The table lists 12 crystals that contain carbon with their Drude plasma energy, product of resistivity and mean free path, volume per atom and Young's modulus. We calculated these values with r2SCAN, using the unnamed plane-wave code.

| crystal | structure | Drude plasma energy (eV) | resistivity × mean free path (×10⁻¹⁶ Ω m²) | volume per atom (Å³) | Young's modulus (GPa) |
|---|---|---|---|---|---|
| ZrTiC2 | P4/mmm | 3.329 | 28.365 | 11.717 | 423.83 |
| Nb2SiC | P-6m2 | 3.061 | 20.958 | 13.898 | 197.12 |
| MoC | WC type | 4.178 | 17.198 | 10.341 | 621.48 |
| ZrVWC2 | R3m | 4.235 | 15.839 | 12.230 | 357.93 |
| TaC | P-62m | 2.929 | 15.383 | 12.115 | 189.49 |
| Mo2GeC | P-6m2 | 4.090 | 14.950 | 12.923 | 379.24 |
| Zr2PC | P-3m1 | 3.533 | 14.400 | 15.743 | 194.46 |
| ZrHfCN | P3m1 | 4.470 | 14.382 | 12.334 | 377.00 |
| Hf2TaC3 | P-3m1 | 5.267 | 14.022 | 11.972 | 516.89 |
| ZrVC2 | P4/mmm | 4.669 | 10.436 | 11.097 | 441.28 |
| Zr2HfCN2 | P-3m1 | 6.436 | 10.172 | 12.282 | 420.19 |
| VMoC | P3m1 | 5.241 | 9.439 | 11.615 | 382.44 |

We observe an inverse trend between the Young's modulus and the volume per atom. Exceptions may occur. Mo2GeC and TaC run against this trend. Mo2GeC has the higher Young's modulus (379.24 GPa against 189.49 GPa). Yet its volume per atom is larger (12.923 Å³ against 12.115 Å³). MoC has the highest Young's modulus in the table, at 621.48 GPa. TaC has the lowest, at 189.49 GPa.